Band gap, ionisation energy and electron affinity of films that contain silicon

Listed below are the band gap, ionisation energy and electron affinity of 13 films that contain silicon, as calculated with r2SCAN+rVV10 in VASP. These calculations start from structures that had already been relaxed with r2SCAN.

```
crystal         crystal structure             film  band gap (eV)  ionisation energy (eV)  electron affinity (eV)
MgSiO3(001)                  C2/c            4.9 Å            4.0                   6.023                    2.00
MgSiN2(11-20)                R-3m            5.7 Å            2.7                   4.876                    2.20
SiSn(11-20)              wurtzite  6.3 Å, H-capped            2.2                   5.211                    3.00
SiGe(110)             zinc blende  5.9 Å, H-capped            1.8                   4.862                    3.11
Si5Sn(010)                   Imm2  5.9 Å, H-capped            1.3                   4.468                    3.15
ZrSiO4(110)              I4_1/amd            9.4 Å            4.7                   8.153                    3.44
ZnSiN2(11-20)                P3m1            9.1 Å            1.4                   5.226                    3.85
SiC(100)                     Pmma            9.0 Å            0.3                   4.469                    4.15
SiGe2C(11-20)                P3m1            3.5 Å            0.2                   4.593                    4.40
SiO2(0001)                 P3_221            7.3 Å            4.3                   8.771                    4.49
Si2GeSnC2(010)                 Cm            6.9 Å            0.4                   4.936                    4.58
MgSiAs2(110)                I-42d            6.3 Å            0.6                   5.272                    4.68
SnSiO4(010)              P2_12_12            9.8 Å            2.5                   7.398                    4.93
```

At the top end of the ionisation energy range stands SiO2(0001) with 8.771 eV. The bottom end is Si5Sn(010) with 4.468 eV. Across the table, a higher ionisation energy is mostly found in crystals whose band gap is larger. Against this tendency, MgSiN2(11-20) has a larger band gap than MgSiAs2(110) (2.7 eV against 0.6 eV) but a lower ionisation energy (4.876 eV against 5.272 eV). A mean ionisation energy of 7.586 eV is found for the 4 crystals that contain oxygen, and one of 4.879 eV for all others.